### Calculated effective hole mass and minimum direct gap of crystals that contain scandium

The table lists the effective hole mass and minimum direct gap of 9 crystals that contain scandium, calculated with PBEsol in VASP.

```
crystal,structure,hole mass (mₑ),minimum direct gap (eV)
ScAlGaInAs4,Pm,0.1,0.6
LaYSc2O6,Fm-3m,0.7,2.5
YScInN3,I4mm,0.4,0.6
Sc3Al2BN6,Cm,1.3,2.4
Sc4AlBN6,P3m1,2.3,2.2
Sc2TaNbO8,Immm,2.1,2.3
ScPbSe2I,I-4m2,2.3,1.1
ScAlN2,I4_1/amd,0.4,0.9
LaScO3,P-3m1,3.5,2.9
```

The effective hole mass and the minimum direct gap generally rise together across the table. The tendency does not hold for ScPbSe2I and LaYSc2O6. Although ScPbSe2I has the larger effective hole mass, 2.3 mₑ compared with 0.7 mₑ, its minimum direct gap of 1.1 eV is smaller than the 2.5 eV of LaYSc2O6.

Sc4AlBN6 and Sc3Al2BN6 form a further exception: Sc4AlBN6 has the larger effective hole mass (2.3 mₑ against 1.3 mₑ), yet its minimum direct gap is smaller than that of Sc3Al2BN6 (2.2 eV against 2.4 eV). LaScO3 shows the largest effective hole mass, 3.5 mₑ, while ScAlGaInAs4 shows the smallest effective hole mass, 0.1 mₑ.